Table of defect formation energy and maximum gap near the Fermi level for point defects in crystals that contain aluminium

Listed here are 15 point defects in crystals that contain aluminium together with their defect formation energy and maximum gap near the Fermi level, each obtained from an LDA calculation in GPAW 26.7.0.

```
crystal     crystal structure                                                defect  defect formation energy (eV)  max. gap near the Fermi level (eV)
ScAlN2                    R3m                      F interstitial, cell of 29 atoms                        -1.543                               2.852
AlInO3                    R32                      H interstitial, cell of 41 atoms                         1.786                               2.494
Al2GaN3                 P-3m1                      N interstitial, cell of 25 atoms                         4.771                               2.318
AlN                  wurtzite                    N-on-Al antisite, cell of 36 atoms                        12.940                               1.682
InAlN2                  I-42d                   Al-on-In antisite, cell of 32 atoms                        -2.499                               1.654
Al2InP3                 I-4m2                     Al interstitial, cell of 31 atoms                         3.394                               1.127
Al2AsP                  P-4m2                     Li interstitial, cell of 65 atoms                        -0.039                               1.077
GaAlP2                     Cm            Ga vacancy (site 2 of 2), cell of 31 atoms                         4.383                               0.943
Al2In2As3P                R3m                      O interstitial, cell of 33 atoms                        -2.072                               0.666
GaAlAs2                 P-4m2                   Ga-on-As antisite, cell of 32 atoms                         2.626                               0.423
YAl2In2N5                 R3m                      N interstitial, cell of 41 atoms                         1.329                               0.422
GaAlSb2                   R3m  Sb vacancy (next to 1 Al and 3 Ga), cell of 27 atoms                         3.382                               0.391
Al2InSb2As              I-4m2                   Sb-on-Al antisite, cell of 30 atoms                         1.521                               0.354
AlInAsP                  Pmm2                     Al interstitial, cell of 33 atoms                         3.210                               0.308
AlBAs2                    R3m                   As-on-Al antisite, cell of 28 atoms                         2.066                               0.246
```

Among these crystals, the F interstitial in ScAlN2 has the largest maximum gap near the Fermi level, at 2.852 eV, and the As-on-Al antisite in AlBAs2 the smallest, at 0.246 eV. In this table, the maximum gap near the Fermi level and the defect formation energy show no clear relation to each other. The N-on-Al antisite in AlN and the Al-on-In antisite in InAlN2 differ little in maximum gap near the Fermi level (1.682 eV and 1.654 eV) but clearly in defect formation energy (12.940 eV and -2.499 eV). Each defect is taken as neutral, and its energy is computed for atoms exchanged with the pure elements.